# Table of ionisation energy and band gap for films that contain silicon

Listed here are 14 films that contain silicon with their ionisation energy and band gap, calculated at the HSE06@PBE level using GPAW. The geometry of each crystal comes from a prior relaxation with LDA.

| crystal | crystal structure | film | ionisation energy (eV) | band gap (eV) |
|---|---|---|---|---|
| SiGe3(10-10) | P6_3mc | 6.8 Å, H-capped | 4.9 | 1.736 |
| SiSn(0001) | R-3m | 6.9 Å, H-capped | 5.0 | 1.361 |
| SiGe(001) | Pmma | 11.0 Å, H-capped | 5.1 | 1.729 |
| SiGe4(100) | C2/m | 5.7 Å, H-capped | 5.4 | 2.378 |
| SiC(10-10) | wurtzite | 10.6 Å, H-capped | 5.6 | 3.696 |
| Si5Se2O8(001) | – | 9 Å, Se at the surface | 7.2 | 3.469 |
| Si2N2O(010) | Cmc2_1 | 8.2 Å | 7.4 | 4.502 |
| SiGeN2O(100) | P2_1 | 19.1 Å | 7.7 | 4.755 |
| Si5S2O8(001) | – | 9 Å, S at the surface | 7.9 | 4.215 |
| MgSiO3(11-20) | R-3 | 4.7 Å | 8.0 | 5.668 |
| ZrSi3O8(100) | Cmmm | 8.9 Å | 8.0 | 3.999 |
| SnSiO4(010) | Cmmm | 12.8 Å | 8.6 | 3.446 |
| In2Si2O7(110) | C2/m | 5.1 Å | 8.6 | 4.134 |
| SiO2(001) | P4_12_12 | 6.9 Å | 9.3 | 5.553 |

The table shows a general trend of larger band gaps in crystals with higher ionisation energies. SnSiO4(010) does not fit this tendency: its ionisation energy is higher than that of Si2N2O(010) (8.6 eV against 7.4 eV), yet its band gap is smaller (3.446 eV against 4.502 eV). Averaged over the 9 crystals that contain oxygen, the band gap is 4.416 eV. For the rest of the table, the mean is 2.180 eV.